Below are calculated maximum shift of a host atom, defect formation energy and gap between filled and empty levels for 7 point defects in crystals that contain titanium. Method: rev-vdW-DF2, program: VASP 6.6.1.

```
crystal    crystal structure                                                                    defect  max. shift of a host atom (Å)  defect formation energy (eV)  gap between filled and empty levels (eV)
TiMoTe3Se               P3m1                                              Ti vacancy, cell of 23 atoms                            0.2                          3.46                                      0.00
Hf3TiS8                 P2/m                                 S vacancy (site 2 of 3), cell of 23 atoms                            0.4                          3.02                                      0.00
TiSnSeS3                P3m1                                          O interstitial, cell of 37 atoms                            0.7                         -1.19                                      0.07
TiS2               CdI2 type  S interstitial, +1% biaxial strain in the (0001) plane, cell of 28 atoms                            1.0                          3.87                                      0.12
TiSnSe2S2               P3m1                                        S-on-Sn antisite, cell of 24 atoms                            0.1                          1.95                                      0.14
ZrTiSeS3                P3m1                                              Zr vacancy, cell of 23 atoms                            0.9                          6.70                                      0.27
HfTiS4                 P-3m1                                              Hf vacancy, cell of 23 atoms                            1.3                          7.44                                      0.58
```

- The Hf vacancy in HfTiS4 has the highest defect formation energy in the table at 7.44 eV, and the O interstitial in TiSnSeS3 the lowest at -1.19 eV.
- Crystals with a higher defect formation energy mostly have a larger maximum shift of a host atom as well, though not in every case.
- Compare the Ti vacancy in TiMoTe3Se and the O interstitial in TiSnSeS3: the Ti vacancy in TiMoTe3Se has a defect formation energy of 3.46 eV and the O interstitial in TiSnSeS3 one of -1.19 eV, so the Ti vacancy in TiMoTe3Se has the higher defect formation energy. Its maximum shift of a host atom is smaller, though: 0.2 Å for the Ti vacancy in TiMoTe3Se, 0.7 Å for the O interstitial in TiSnSeS3.

The defects are neutral, and their energies refer to atoms exchanged with the pure elements.